For 7 crystals of space group Pm, this entry gives formation energy and band gap as obtained from r2SCAN+rVV10 calculations in the unnamed plane-wave code.

```json
[
  {"crystal": "Al4Ni3Pt", "formation energy (eV/atom)": -0.6837, "band gap (eV)": 0.000},
  {"crystal": "Al4Si4Te3S", "formation energy (eV/atom)": -0.3883, "band gap (eV)": 1.151},
  {"crystal": "PtIr3Si3Ge", "formation energy (eV/atom)": -0.6660, "band gap (eV)": 0.000},
  {"crystal": "NiPdSiGe", "formation energy (eV/atom)": -0.4200, "band gap (eV)": 0.000},
  {"crystal": "Ni3PdSi4", "formation energy (eV/atom)": -0.4750, "band gap (eV)": 0.000},
  {"crystal": "Ge2SeS", "formation energy (eV/atom)": -0.2686, "band gap (eV)": 1.165},
  {"crystal": "Ge3PbSe4", "formation energy (eV/atom)": -0.2570, "band gap (eV)": 0.331}
]
```

In most cases, a crystal whose band gap is larger also has a higher formation energy. Compared with Ge3PbSe4, Al4Si4Te3S has a larger band gap, 1.151 eV against 0.331 eV. Even so, its formation energy of -0.3883 eV/atom is lower than that of Ge3PbSe4, -0.2570 eV/atom.